**Point defects in crystals that contain bismuth: change in volume per atom and distance to the site's neighbours**

This table records the change in volume per atom and distance to the site's neighbours calculated for 13 point defects in crystals that contain bismuth. MACE 0.3.16 was used with MACE-MPA-0 throughout.

```
crystal     crystal structure                      defect  change in volume (%)  mean distance to neighbours (Å)
Sc2BiClO4              P4/mmm                     6.25% P                 7.058                             2.45
BiFeO3                    R3c  Ag-doped, cell of 40 atoms                 1.846                             2.28
Na3Li3Bi2               P-6m2                    16.7% Zn                 1.075                             3.25
BiVO4                I4_1/amd  Ti-doped, cell of 36 atoms                 0.803                             1.83
Sr4Bi3                  I-43d                    16.7% In                 0.309                             3.65
Al4Bi2O9                 Pbam  Pb-doped, cell of 30 atoms                 0.263                             2.35
Bi2SeO2                I4/mmm  As-doped, cell of 25 atoms                −0.087                             3.58
Ni2BiAs                 P-6m2  Pb-doped, cell of 32 atoms                −0.139                             2.67
AlIn3BiSb3                R3m  Zn-doped, cell of 32 atoms                −0.203                             2.74
CuBiTeO                P4/nmm  Pt-doped, cell of 32 atoms                −0.331                             2.76
InBBiAs                   R3m                    14.3% Se                −0.478                             2.23
Bi                       R-3m                    6.25% Sn                −0.973                             3.06
Bi7Sb                     R3m                    3.57% Ge                −1.310                             2.89
```

In this set of crystals, the change in volume per atom gave no clear indication of the distance to the site's neighbours.